# Results for crystals of space group P6_322: mean nearest-neighbour distance, density and formation energy

Using VASP 6.6.1 and PBEsol, we obtained the mean nearest-neighbour distance, density and formation energy of 9 crystals of space group P6_322, listed in the table that follows.

\begin{tabular}{lrrr}
\hline
crystal & mean nearest-neighbour distance (Å) & density (g/cm³) & formation energy (eV/atom) \\
\hline
SnO2 & 1.935 & 3.5 & -1.32 \\
Ta3CoS6 & 2.335 & 8.2 & -1.10 \\
Ti3N & 2.053 & 4.9 & -1.09 \\
Nb3C2N & 2.211 & 8.1 & -0.83 \\
MgNi2Te3 & 2.685 & 7.2 & -0.25 \\
W3N & 2.085 & 17.9 & -0.15 \\
Ni3N & 1.859 & 8.3 & -0.07 \\
Ni3C & 1.867 & 8.2 & 0.01 \\
Cu5W & 2.556 & 11.4 & 0.34 \\
\hline
\end{tabular}

The density is highest for W3N (17.9 g/cm³) and lowest for SnO2 (3.5 g/cm³). On the whole, the formation energy rises with the density. One exception is given by Ta3CoS6 and MgNi2Te3: the density is higher for Ta3CoS6 (8.2 g/cm³) than for MgNi2Te3 (7.2 g/cm³), while the formation energy is lower for Ta3CoS6 (−1.10 eV/atom) than for MgNi2Te3 (−0.25 eV/atom). Nb3C2N and Ni3C have almost the same density (8.1 g/cm³ and 8.2 g/cm³) but a clearly different formation energy: −0.83 eV/atom against 0.01 eV/atom.